Comparison of elemental crystals by volume per atom and density

Runs with PBE in the unnamed code give the volume per atom and density of 17 elemental crystals shown below.

| crystal | volume per atom (Å³) | density (g/cm³) |
|---|---|---|
| Ca (Pm-3n) | 42.46 | 1.6 |
| S (Pmmm) | 25.10 | 2.1 |
| P (R-3c) | 18.44 | 2.8 |
| B (P-6m2) | 6.41 | 2.8 |
| Si (P3_221) | 15.48 | 3.0 |
| Ba (Immm) | 63.54 | 3.6 |
| C (P6_422) | 5.49 | 3.6 |
| Te (diamond) | 46.39 | 4.6 |
| Ga (Pm-3m) | 20.18 | 5.7 |
| Se (bcc) | 20.34 | 6.4 |
| Sb (Pm-3n) | 27.92 | 7.2 |
| Sb (bcc) | 27.28 | 7.4 |
| Cu (P6/mmm) | 12.18 | 8.7 |
| Bi (P3_121) | 35.23 | 9.8 |
| Tl (I4/mmm) | 31.42 | 10.8 |
| Pd (Fmmm) | 16.05 | 11.0 |
| Rh (P-3m1) | 14.08 | 12.1 |

At the top in volume per atom stands Ba with 63.54 Å³, at the bottom C with 5.49 Å³. Knowing the volume per atom of a crystal here says little about its density. The density follows from two numbers: mean atomic mass in u and volume per atom in Å³. Their ratio, times 1.6605, gives the density in g/cm³.